**Calculated values of elastic constant C44, minimum direct gap, Young's modulus and elastic constant C12 across crystals that contain calcium**

The table below lists the calculated elastic constant C44, minimum direct gap, Young's modulus and elastic constant C12 of 8 crystals that contain calcium. All values were obtained with PBEsol in SIESTA.

\begin{tabular}{lrrrrr}
\hline
crystal & structure & C44 (GPa) & minimum direct gap (eV) & Young's modulus (GPa) & C12 (GPa) \\
\hline
CaLiBi & half-Heusler & 12.1 & 1.56 & 35 & 19 \\
Ca2PI & R-3m & 22.1 & 1.88 & 59 & 22 \\
Ca2PBr & R-3m & 21.4 & 1.82 & 58 & 22 \\
Ca2PCl & R-3m & 22.3 & 1.74 & 60 & 24 \\
Ca3BiN & Pm-3m & 52.8 & 0.30 & 123 & 26 \\
SrCaNCl & R3m & 32.6 & 2.12 & 91 & 35 \\
CaHfSO2 & P4/mmm & 39.5 & 2.66 & 184 & 81 \\
Ca2TaAlO6 & Fm-3m & 114.1 & 3.52 & 295 & 108 \\
\hline
\end{tabular}

In general, the minimum direct gap is larger where the elastic constant C12 is higher, although the trend is not strict. The trend does not hold for Ca3BiN and Ca2PI. Although the elastic constant C12 of Ca3BiN, 26 GPa, is higher than that of Ca2PI, 22 GPa, its minimum direct gap is smaller, at 0.30 eV against 1.88 eV.